### Results for crystals that contain oxygen: elastic constant C44, Young's modulus, transverse speed of sound and elastic constant C33

Using MACE 0.3.16 at the MACE-MPA-0 level, I obtained the elastic constant C44, Young's modulus, transverse speed of sound and elastic constant C33 of 14 crystals that contain oxygen, as listed below.

```
crystal	structure	C44 (GPa)	Young's modulus (GPa)	transverse speed of sound (km/s)	C33 (GPa)
ScCrO3	R32	95.70	225.4	4.468	281
HfNbSi2O8	I-4m2	93.82	232.8	3.936	449
KYSn2O6	P4/mmm	78.46	220.8	3.925	309
ScAsO4	I4_1/amd	68.36	167.3	3.912	328
Sr2ZrSnO6	P4/mmm	70.91	210.4	3.870	281
Ba3Nb2SnO9	P4/mmm	66.04	186.8	3.368	244
KAsO2	R-3m	37.48	114.6	3.321	119
CdNiO2	R-3m	78.56	210.5	3.312	305
BeCuO2	I-42d	74.91	139.8	3.281	149
CaNbNO2	P4mm	48.72	119.6	3.271	100
HgGeO3	R-3c	61.41	200.5	2.866	278
AlInCu2O4	R-3m	25.37	118.7	2.797	380
TiTaPb2O6	P4/mmm	65.07	183.6	2.757	229
BaAl2PbO6	P4/mmm	63.91	133.4	2.690	192
```

In most cases, the crystal with the higher elastic constant C44 also has the higher Young's modulus. The tendency does not hold for BeCuO2 and HgGeO3: although the elastic constant C44 of BeCuO2 (74.91 GPa) is higher than that of HgGeO3 (61.41 GPa), the Young's modulus of BeCuO2 (139.8 GPa) is lower than that of HgGeO3 (200.5 GPa).